Calculated density of states near the Fermi level, density, formation energy and volume per atom for crystals of space group P6_3/mmc

For 7 crystals of space group P6_3/mmc, the density of states near the Fermi level, density, formation energy and volume per atom were calculated with r2SCAN, using VASP. The results are given in the following table.

```
crystal  DOS within 0.2 eV of the Fermi level (states/eV per atom)  density (g/cm³)  formation energy (eV/atom)  volume per atom (Å³)
Mg2Sc                                                          1.0             2.19                        0.03                23.677
Li2MgCd                                                        0.4             2.94                       -0.08                21.285
Li2MgGa                                                        0.4             2.35                       -0.17                19.028
Nb2GeAs                                                        0.5             7.65                       -0.45                18.088
NiSi                                                           0.4             4.79                        0.02                15.053
AlW2C                                                          0.6            12.81                        0.01                13.181
Mo3C2                                                          0.6             8.50                        0.11                12.186
```

As a tendency, the crystals whose density is higher show a smaller volume per atom. One departure from this concerns Li2MgCd and Li2MgGa. Although the density of Li2MgCd is higher, at 2.94 g/cm³ against 2.35 g/cm³, its volume per atom is larger, at 21.285 Å³ against 19.028 Å³. The mean atomic mass accounts for the density of Li2MgCd exceeding that of Li2MgGa despite its larger volume per atom: 37.6 u for Li2MgCd, against 27.0 u. As density equals mean atomic mass divided by volume per atom, the heavier atoms more than offset the extra room. Averaged over the 3 crystals that contain magnesium, the density is 2.49 g/cm³, against 8.44 g/cm³ for the remaining crystals. The highest density in the table is that of AlW2C, at 12.81 g/cm³, and the lowest is that of Mg2Sc, at 2.19 g/cm³.